Computed electron affinity, minimum direct gap, mean nearest-neighbour distance and surface energy of films that contain sodium

For 12 films that contain sodium, I calculated the electron affinity, minimum direct gap, mean nearest-neighbour distance and surface energy with PBEsol in VASP, and the results are in the table below.

| crystal | crystal structure | film | electron affinity (eV) | minimum direct gap (eV) | mean nearest-neighbour distance (Å) | surface energy (J/m²) |
|---|---|---|---|---|---|---|
| NaClO4(001) | Cmcm | 7.1 Å | 2.058 | 5.98 | 1.605 | 0.104 |
| NaC(110) | I4_1/acd | 11.8 Å | 1.832 | 3.10 | 1.899 | 0.460 |
| NaNbO3(10-11) | R-3 | 4.4 Å | 2.635 | 3.94 | 1.928 | 0.650 |
| NaTaO3(001) | Pnma | 8.2 Å | 3.897 | 2.31 | 1.999 | 1.270 |
| Na3BiO4(010) | P2/c | 13.4 Å | 3.714 | 1.03 | 2.189 | 0.612 |
| NaAlSi(100) | P4/nmm | 4.1 Å | 2.842 | 0.39 | 2.593 | 0.704 |
| NaYbS2(11-20) | R-3m | 5.8 Å | 2.829 | 1.77 | 2.631 | 1.038 |
| NaLaS2(110) | I4_1/amd | 4.1 Å | 2.046 | 2.93 | 2.659 | 0.690 |
| NaCl(001) | rock salt | 8.4 Å | 1.672 | 5.03 | 2.773 | 0.170 |
| Na5Br2Cl3(100) | C2/m | 13.6 Å | 2.009 | 4.43 | 2.775 | 0.220 |
| Na2Te(311) | antifluorite | 8.7 Å | 2.542 | 1.38 | 2.934 | 0.471 |
| K4NaCl5(010) | Immm | 6.2 Å | 1.301 | 4.92 | 2.985 | 0.122 |

Crystals with a higher surface energy mostly have a smaller minimum direct gap, though not in every case. Compare NaTaO3(001) with Na3BiO4(010). The surface energy of NaTaO3(001) is higher (1.270 J/m² against 0.612 J/m²), and still its minimum direct gap of 2.31 eV is larger than that of Na3BiO4(010), which is 1.03 eV. The largest minimum direct gap belongs to NaClO4(001) (5.98 eV), while NaAlSi(100) has the smallest (0.39 eV).